Comparing volume per atom, density and band gap in crystals that contain barium

The table below collects the volume per atom, density and band gap for 9 crystals that contain barium, computed with PBE in the unnamed code. Keep in mind that the mean atomic mass is not an output of the calculations, because the formula fixes it.

```json
[
  {"crystal": "BaBr2 (Pnma)", "volume per atom (Å³)": 35.473, "density (g/cm³)": 4.636, "band gap (eV)": 4.42, "mean atomic mass (u)": 99.05},
  {"crystal": "Ba2IBrF2 (P2_1/m)", "volume per atom (Å³)": 28.183, "density (g/cm³)": 5.101, "band gap (eV)": 4.23, "mean atomic mass (u)": 86.58},
  {"crystal": "Ba2SrHf3O9 (Cmmm)", "volume per atom (Å³)": 14.686, "density (g/cm³)": 7.853, "band gap (eV)": 3.66, "mean atomic mass (u)": 69.45},
  {"crystal": "BaSrO4 (P4/mmm)", "volume per atom (Å³)": 15.797, "density (g/cm³)": 5.062, "band gap (eV)": 2.62, "mean atomic mass (u)": 48.16},
  {"crystal": "Ba2ZrTiO6 (P4/mmm)", "volume per atom (Å³)": 14.026, "density (g/cm³)": 6.035, "band gap (eV)": 2.25, "mean atomic mass (u)": 50.97},
  {"crystal": "BaSr3Ag8As8 (I4/mmm)", "volume per atom (Å³)": 23.039, "density (g/cm³)": 6.712, "band gap (eV)": 0.00, "mean atomic mass (u)": 93.13},
  {"crystal": "Ba3HfPb2O9 (P4/mmm)", "volume per atom (Å³)": 15.838, "density (g/cm³)": 8.030, "band gap (eV)": 0.00, "mean atomic mass (u)": 76.59},
  {"crystal": "Ba2SrNb3O9 (P4/mmm)", "volume per atom (Å³)": 13.788, "density (g/cm³)": 6.303, "band gap (eV)": 0.00, "mean atomic mass (u)": 52.33},
  {"crystal": "BaMoO3 (cubic perovskite)", "volume per atom (Å³)": 13.385, "density (g/cm³)": 6.979, "band gap (eV)": 0.00, "mean atomic mass (u)": 56.26}
]
```

Nothing in the table has a volume per atom above that of BaBr2, 35.473 Å³, or below that of BaMoO3, 13.385 Å³. Most of the time, the crystal with the higher mean atomic mass is also the one with the larger volume per atom. One exception is BaMoO3 against BaSrO4: BaMoO3 has the higher mean atomic mass (56.26 u against 48.16 u), yet its volume per atom is smaller, 13.385 Å³ against 15.797 Å³.